# Bulk modulus, maximum zone-centre phonon frequency without LO shift and lattice parameter c of crystals of space group R3m that contain selenium

For 8 crystals of space group R3m that contain selenium, the bulk modulus, maximum zone-centre phonon frequency without LO shift and lattice parameter c were calculated with PBE+D3(BJ). The calculations were run in GPAW 26.7.0, and the results are collected in the table below.

```
crystal,bulk modulus (GPa),"max. phonon at Γ, no LO shift (cm⁻¹)",c (Å)
MoSeS,60.6,438,18.37
SbAsTeSe2,43.7,210,27.95
BiAsTe2Se,42.3,191,28.83
Sb2TeSeS,41.6,211,28.14
InSbSe3,38.7,204,27.61
InSbTeSe2,38.6,186,27.95
GaSe,31.9,309,23.81
GaInSe2,29.4,268,24.34
```

The bulk modulus ranges from 29.4 GPa for GaInSe2 to 60.6 GPa for MoSeS. The bulk modulus and the lattice parameter c appear to vary independently of each other within this set. Averaged over the 3 crystals that contain indium, the bulk modulus is 35.6 GPa. The remaining crystals average 44.0 GPa.